Below are 11 films that contain magnesium. For each one, the table gives surface energy and mean nearest-neighbour distance. The values come from SevenNet-0 calculations in SevenNet 0.13.0.

| crystal | crystal structure | film | surface energy (J/m²) | mean nearest-neighbour distance (Å) |
|---|---|---|---|---|
| MgCd3Te2Se2(11-20) | P3m1 | 9.0 Å | 0.19 | 2.6787 |
| Mg3P2(11-20) | P-3m1 | 8.3 Å | 0.80 | 2.5673 |
| MgZn3S4(100) | Pmn2_1 | 5.7 Å | 0.48 | 2.3113 |
| MgZnNF(11-20) | P-6m2 | 3.5 Å | 0.49 | 1.9056 |
| MgO(10-10) | wurtzite | 8.6 Å | 1.26 | 1.9266 |
| Sr2MgSb2(100) | Cmc2_1 | 9.5 Å | 0.56 | 3.0049 |
| MgZn3O4(010) | Cm | 6.5 Å | 1.00 | 1.9278 |
| MgGeN2(100) | Pna2_1 | 5.5 Å | 1.46 | 1.8381 |
| MgF2(100) | rutile | 11.7 Å | 0.67 | 1.9774 |
| Mg3NiC4(010) | Immm | 4.3 Å | 0.91 | 1.6994 |
| BaMg2(10-10) | P6_3/mmc | 5.7 Å | 0.22 | 3.2753 |

Crystals with a larger mean nearest-neighbour distance mostly have a lower surface energy. Mg3P2(11-20) and MgZnNF(11-20) are one exception. The mean nearest-neighbour distance of Mg3P2(11-20) is larger (2.5673 Å against 1.9056 Å). But its surface energy is higher (0.80 J/m² against 0.49 J/m²). Compare MgZnNF(11-20) and MgZn3O4(010). The mean nearest-neighbour distance is almost equal (1.9056 Å, 1.9278 Å). The surface energy is not (0.49 J/m², 1.00 J/m²). The surface energy ranges from 0.19 J/m² for MgCd3Te2Se2(11-20) to 1.46 J/m² for MgGeN2(100).